### Calculated band gap and effective electron mass for crystals of three elements

The table below lists the band gap and effective electron mass of 8 crystals of three elements, all calculated with PBEsol in GPAW. As a preparation step, all crystal structures were relaxed with r2SCAN+rVV10. A general point about PBEsol: its band gaps are usually smaller than those found in measurements.

| crystal | band gap (eV) | electron mass (mₑ) |
|---|---|---|
| Ge2SeS (P1) | 0.90 | 0.264 |
| Ge2TeSe (P2_1/m) | 0.46 | 0.229 |
| Ge2TeSe (Pmn2_1) | 0.38 | 0.322 |
| GaBN2 (P-6m2) | 2.24 | 0.719 |
| Ge2Bi2Te5 (P-3m1) | 0.62 | 0.127 |
| Ge2SeS (P2_1/c) | 0.86 | 0.265 |
| W3Te4Se2 (P3m1) | 0.43 | 0.429 |
| GeSnO2 (P4mm) | 0.51 | 0.255 |

A first guess might be that band gap and effective electron mass go together, but in this table they show no clear relation. The largest effective electron mass belongs to GaBN2, at 0.719 mₑ. At the other end sits Ge2Bi2Te5, whose effective electron mass of 0.127 mₑ is the smallest in the table.